Net spin moment per atom and volume per atom of crystals of three elements

This table presents the net spin moment per atom and volume per atom of 8 crystals of three elements. The values were computed with PBE using VASP.

| crystal | net moment per atom (μB) | volume per atom (Å³) |
|---|---|---|
| Mn4InCd9 (Cmcm) | 0.01 | 20.49 |
| Ni4SiGe8 (I4_1/a) | 0.00 | 16.64 |
| V17Au3Sn6 (P31m) | 0.06 | 15.94 |
| V9Al4Ga8 (C2/m) | 0.00 | 15.54 |
| Co2Ag2As (Cccm) | 0.00 | 15.01 |
| Ni5Cu2Au8 (Immm) | 0.03 | 14.77 |
| Mn6Zn5Rh2 (I-42m) | 0.00 | 14.15 |
| MnBiO3 (R3) | 0.20 | 12.56 |

The values of the volume per atom and the net spin moment per atom vary independently of each other in this table, as far as can be seen. Because PBE generally overestimates volumes slightly, the resulting densities are usually a little too low.